### Point defects in crystals that contain tantalum and their calculated distance to the site's neighbours, substitution energy and change in volume per atom

For 8 point defects in crystals that contain tantalum, the distance to the site's neighbours, substitution energy and change in volume per atom were obtained from SevenNet-l3i5+D3(BJ) calculations carried out in SevenNet 0.13.0, and the results are compiled below.

| crystal | crystal structure | defect | mean distance to neighbours (Å) | substitution energy (eV) | change in volume (%) |
|---|---|---|---|---|---|
| LiTaO3 | R3c | Hf-doped, cell of 40 atoms | 2.1208 | 1.052 | 2.628 |
| Ta2O5 | C2/m | N-doped, cell of 28 atoms | 1.8965 | 4.534 | 2.213 |
| Lu2TaNbO8 | P2 | N-doped, cell of 24 atoms | 1.9708 | 4.969 | 0.489 |
| ScTaSiGeO8 | I-4m2 | Nb-doped, cell of 48 atoms | 2.1467 | 1.211 | 0.162 |
| TaAs | I4_1md | Nb-doped, cell of 36 atoms | 2.6137 | -0.301 | 0.045 |
| TaBiO4 | P-1 | Sb-doped, cell of 24 atoms | 2.4368 | 0.408 | -0.019 |
| TaAlFe2 | Heusler | Mn-doped, cell of 32 atoms | 2.5427 | 0.308 | -0.043 |
| Ta3N5 | Cmcm | Ru-doped, cell of 48 atoms | 2.0864 | 5.137 | -0.510 |

A larger distance to the site's neighbours is generally accompanied by a lower substitution energy, although the trend is not strict. One counterexample is found in Ru-doped Ta3N5, whose distance to the site's neighbours is larger than that of N-doped Ta2O5 (2.0864 Å against 1.8965 Å) while its substitution energy is higher (5.137 eV against 4.534 eV). Among the crystals listed, Ru-doped Ta3N5 exhibits the highest substitution energy, at 5.137 eV, while Nb-doped TaAs exhibits the lowest, at -0.301 eV.